# Crystals that contain titanium: band gaps

For 17 crystals that contain titanium I ran r2SCANh calculations in VASP. The table shows the resulting band gaps. The structures were relaxed beforehand with PBE, not with the method used for these values. The average atomic mass is fixed by the formula, so it doesn't depend on the calculations.

| crystal | structure | mean atomic mass (u) | band gap (eV) |
|---|---|---|---|
| HfTiO4 | P2_1 | 48.4 | 3.7 |
| PbTiO3 | P4mm | 60.6 | 3.0 |
| ScZrTiTaO8 | I-4 | 41.1 | 4.0 |
| Ti2CdGeO6 | R3 | 37.7 | 2.3 |
| TiSiO4 | Cmmm | 23.3 | 2.3 |
| ZrTiPb2O6 | I4mm | 64.9 | 3.5 |
| TiSnPb2O6 | P4/mmm | 67.7 | 2.9 |
| TiCu4S4 | I-42m | 47.8 | 2.3 |
| Li2TiCu2S4 | Cm | 35.2 | 2.4 |
| KNaTiF6 | F-43m | 24.9 | 6.4 |
| Sr2HfTiO6 | I4/m | 49.8 | 3.9 |
| ZrTiO4 | I-4m2 | 33.8 | 3.4 |
| BaTiO3 | cubic perovskite | 46.6 | 2.8 |
| Sr2HfTiO6 | P4/m | 49.8 | 3.6 |
| SrTiO3 | cubic perovskite | 36.7 | 2.9 |
| Ca2TiSiO6 | Fm-3m | 25.2 | 3.6 |
| ZrHfTiPb3O9 | Cm | 72.2 | 3.9 |

For these entries the band gap and the mean atomic mass look unrelated, at least without a clear trend one way or the other.